## Calculated volume per atom and density of crystals of space group I4/mmm

Calculations with LDA in the unnamed plane-wave code have given us the volume per atom and density of 16 crystals of space group I4/mmm, which are set out in the table below. The mean atomic mass depends only on the formula, so it is not an outcome of the calculations.

| crystal | volume per atom (Å³) | density (g/cm³) | mean atomic mass (u) |
|---|---|---|---|
| W | 15.68 | 19.5 | 183.84 |
| SnBi3 | 28.93 | 10.7 | 186.41 |
| Zn3Rh | 12.86 | 9.7 | 74.76 |
| BaRh2As2 | 20.19 | 8.1 | 98.60 |
| BaRu2As2 | 20.19 | 8.1 | 97.86 |
| SrRu2As2 | 18.46 | 7.9 | 87.92 |
| YRh2Si2 | 15.63 | 7.5 | 70.18 |
| CaPd2As2 | 18.01 | 7.4 | 80.55 |
| Ga | 17.04 | 6.8 | 69.72 |
| MoSi2 | 13.06 | 6.5 | 50.71 |
| CdC2 | 15.08 | 5.0 | 45.48 |
| Sc2BC2 | 11.22 | 3.7 | 24.95 |
| CaC2 | 14.78 | 2.4 | 21.37 |
| SiO2 | 17.26 | 1.9 | 20.03 |
| Rb | 78.21 | 1.8 | 85.47 |
| Ca | 37.56 | 1.8 | 40.08 |

There is a general tendency for the density to be higher where the mean atomic mass is higher, even if not every crystal follows it. The comparison between Rb and MoSi2 runs the other way. Although the mean atomic mass of Rb is higher, at 85.47 u against 50.71 u, its density is lower, at 1.8 g/cm³ against 6.5 g/cm³.

That Rb is less dense than MoSi2 even though its atoms are heavier follows from the volume per atom, 78.21 Å³ for Rb against 13.06 Å³ for MoSi2. With density given by mass over volume per atom, the larger volume of Rb settles the comparison. The density of W and of SnBi3 differs clearly (19.5 g/cm³ and 10.7 g/cm³) even though their mean atomic mass is nearly identical (183.84 u and 186.41 u).